## Computed net spin moments per atom for crystals that contain titanium

Calculations with LAK in VASP gave the net spin moments per atom of 6 crystals that contain titanium, which are collected in the table below. The structures used here had previously been relaxed with r2SCAN. The mean atomic mass was determined from the chemical formula and not from the calculations.

```
crystal,mean atomic mass (u),net moment per atom (μB)
TiMnO3 (R3c),30.2,0.000
TiCu3O4 (P2/m),37.8,0.125
La2TiNiO6 (Fm-3m),48.0,0.200
La3TiO6 (P-62m),56.1,0.072
Hf2TiWO8 (Pmmm),59.7,0.167
TiAg3 (P6_3/mmc),92.9,0.418
```

The mean atomic mass and the net spin moment per atom generally rose together: a higher mean atomic mass mostly went with a larger net spin moment per atom. One exception was La3TiO6, whose mean atomic mass of 56.1 u was higher than the 37.8 u of TiCu3O4, while its net spin moment per atom, 0.072 μB, was smaller than that of TiCu3O4, 0.125 μB. Of the crystals in the table, TiAg3 had the largest net spin moment per atom, at 0.418 μB, and TiMnO3 the smallest, at 0.000 μB.